### Computed work function and density of states near the Fermi level for films with (100) faces

The following table gives the work function and density of states near the Fermi level of 12 films with (100) faces, as calculated with optB88-vdW in CP2K 2026.2. Structural relaxation had been carried out separately, with PBEsol, prior to these calculations.

```json
[
  {"crystal": "La2CuO4(100)", "crystal structure": "I4/mmm", "film": "9.9 Å", "work function (eV)": 4.5, "DOS within 0.2 eV of the Fermi level (states/eV per atom)": 0.16},
  {"crystal": "Pt2SiGe(100)", "crystal structure": "Pmma", "film": "4.9 Å", "work function (eV)": 5.1, "DOS within 0.2 eV of the Fermi level (states/eV per atom)": 0.18},
  {"crystal": "In2Te(100)", "crystal structure": "C2/m", "film": "12.9 Å", "work function (eV)": 4.5, "DOS within 0.2 eV of the Fermi level (states/eV per atom)": 0.35},
  {"crystal": "HfTi5N6(100)", "crystal structure": "C2/m", "film": "13.6 Å", "work function (eV)": 3.4, "DOS within 0.2 eV of the Fermi level (states/eV per atom)": 0.42},
  {"crystal": "Ti2CN(100)", "crystal structure": "Pmmn", "film": "9.0 Å", "work function (eV)": 3.9, "DOS within 0.2 eV of the Fermi level (states/eV per atom)": 0.43},
  {"crystal": "WMoSi4(100)", "crystal structure": "C2/m", "film": "7.8 Å", "work function (eV)": 4.6, "DOS within 0.2 eV of the Fermi level (states/eV per atom)": 0.47},
  {"crystal": "Pt2Ge3(100)", "crystal structure": "Pnma", "film": "8.2 Å", "work function (eV)": 5.0, "DOS within 0.2 eV of the Fermi level (states/eV per atom)": 0.57},
  {"crystal": "RhGe(100)", "crystal structure": "Pnma", "film": "11.3 Å", "work function (eV)": 4.7, "DOS within 0.2 eV of the Fermi level (states/eV per atom)": 0.59},
  {"crystal": "CuSe2(100)", "crystal structure": "Pnnm", "film": "5.0 Å", "work function (eV)": 5.2, "DOS within 0.2 eV of the Fermi level (states/eV per atom)": 0.59},
  {"crystal": "TiMoN(100)", "crystal structure": "Imma", "film": "8.3 Å", "work function (eV)": 3.7, "DOS within 0.2 eV of the Fermi level (states/eV per atom)": 0.66},
  {"crystal": "TaNbAsP(100)", "crystal structure": "Imm2", "film": "5.0 Å", "work function (eV)": 4.9, "DOS within 0.2 eV of the Fermi level (states/eV per atom)": 0.72},
  {"crystal": "La3Sc(100)", "crystal structure": "Imm2", "film": "3.6 Å", "work function (eV)": 2.8, "DOS within 0.2 eV of the Fermi level (states/eV per atom)": 2.73}
]
```

The largest work function in the table was found for CuSe2(100) (5.2 eV), the smallest for La3Sc(100) (2.8 eV). For these crystals, the density of states near the Fermi level was not a useful guide to the work function, as the two showed no clear relation. The 3 crystals that contain nitrogen had a mean work function of 3.7 eV, against 4.6 eV for the others.